### Films with (11-20) faces and their band gap, maximum atomic spin moment and mean nearest-neighbour distance

For 8 films with (11-20) faces, the band gap, maximum atomic spin moment and mean nearest-neighbour distance were calculated with PBEsol. The program used was the unnamed code. The table below shows the results.

```
crystal	crystal structure	film	band gap (eV)	max. spin moment of an atom (μB)	mean nearest-neighbour distance (Å)
GdGaO3(11-20)	–	7 Å, Ga at the surface	1.57	6.8	1.92
FeCoNi(11-20)	P3m1	4.9 Å	0.00	2.9	2.37
MnSb(11-20)	NiAs type	6.0 Å	0.00	3.4	2.66
CoPt(11-20)	WC type	5.4 Å	0.00	2.0	2.44
FeCo3(11-20)	P-6m2	6.1 Å	0.00	2.9	2.37
CoNiPd(11-20)	–	8 Å, Pd at the surface	0.00	2.0	2.40
GdScO3(11-20)	–	7 Å, Sc at the surface	2.65	6.8	2.05
CsVBr3(11-20)	P6_3/mmc	11.2 Å	0.00	2.4	2.78
```

Crystals with a larger mean nearest-neighbour distance mostly have a smaller band gap. This is a tendency, not a strict rule. GdScO3(11-20) and GdGaO3(11-20) do not follow this tendency. GdScO3(11-20) has the larger mean nearest-neighbour distance (2.05 Å against 1.92 Å), but its band gap is larger (2.65 eV against 1.57 eV). Of all crystals in the table, CsVBr3(11-20) has the largest mean nearest-neighbour distance and GdGaO3(11-20) the smallest.